Calculated band gaps (method PBEsol+D3, code GPAW) are tabulated for 19 crystals that contain zinc. Geometries were taken from a prior relaxation with r2SCAN. Unlike the other columns, the mean atomic mass does not come from the calculations but from the formula.

\begin{tabular}{lrrr}
\hline
crystal & structure & mean atomic mass (u) & band gap (eV) \\
\hline
ZnHgTeS & R3m & 106.4 & 0.000 \\
Zn2CdHgS4 & P3m1 & 71.5 & 0.578 \\
RbZn2BH2O3 & R32 & 30.8 & 4.122 \\
ZnO & wurtzite & 40.7 & 0.695 \\
MgZn3Te4 & P-43m & 91.4 & 1.271 \\
ZnCd2O3 & Cmc2\_1 & 56.4 & 0.000 \\
MgZnS2 & R3m & 38.5 & 2.328 \\
Zn3HgTe2Se2 & P3m1 & 101.2 & 0.000 \\
ZnHgTeSe & R3m & 118.1 & 0.000 \\
MgZn3Te2Se2 & P3m1 & 79.2 & 0.404 \\
ZnO & rock salt & 40.7 & 0.795 \\
ZnSe & zinc blende & 72.2 & 1.180 \\
MgZn5Te6 & Pmm2 & 93.1 & 1.272 \\
ZnInPTe & R3m & 84.7 & 0.405 \\
ZnS & zinc blende & 48.7 & 2.007 \\
MgZnIn2Si2N6 & P1 & 38.3 & 1.825 \\
Zn5Cd3S8 & P3m1 & 57.5 & 1.120 \\
Mg3ZnSi2O8 & R-3m & 23.0 & 3.725 \\
Zn3CdTe2Se2 & P3m1 & 90.2 & 0.000 \\
\hline
\end{tabular}

Crystals that contain mercury, 4 in total, average 0.144 eV in band gap. The remaining crystals average 1.410 eV. Across the table, the mean atomic mass largely falls as the band gap rises. MgZn5Te6 and ZnCd2O3 do not follow this: MgZn5Te6 has the larger band gap (1.272 eV against 0.000 eV), but its mean atomic mass is higher (93.1 u against 56.4 u).

With PBEsol+D3, calculated band gaps usually come out smaller than measured.